## Change in volume per atom and distance to the site's neighbours for a set of point defects in crystals that contain sodium

We report the change in volume per atom and distance to the site's neighbours of 10 point defects in crystals that contain sodium, calculated at the PET-OMat-S level with UPET.

```
crystal     crystal structure                      defect  change in volume (%)  mean distance to neighbours (Å)
Na2LiRh3O6               C2/m   P-doped, cell of 36 atoms                  5.56                             2.38
Cs2Na2TeS                P4mm  As-doped, cell of 24 atoms                  2.15                             3.08
Na2MgC2O6                 R-3  Si-doped, cell of 44 atoms                  2.13                             1.58
NaTi2BiO6                  R3                      25% Nb                  1.98                             2.04
NaScCl4                  Pbcn  Br-doped, cell of 24 atoms                  1.27                             2.57
NaLaTi2O6               I-42m  Ca-doped, cell of 40 atoms                  0.31                             2.72
Na2GeO3                Cmc2_1  Al-doped, cell of 36 atoms                  0.01                             1.78
NaPd3                  I4/mmm  Pt-doped, cell of 32 atoms                 -0.06                             2.83
Na2CoSnO4                C2/m  Al-doped, cell of 32 atoms                 -0.52                             2.00
KNaAl2Ge2                P4mm                      25% Si                 -1.23                             2.58
```

With 3.08 Å, the distance to the site's neighbours of As-doped Cs2Na2TeS is the largest in the set. At the other end, Si-doped Na2MgC2O6 has 1.58 Å. Within this table, distance to the site's neighbours gives little indication of change in volume per atom. A mean distance to the site's neighbours of 2.08 Å is found for the 6 crystals that contain oxygen. The remaining crystals average 2.77 Å.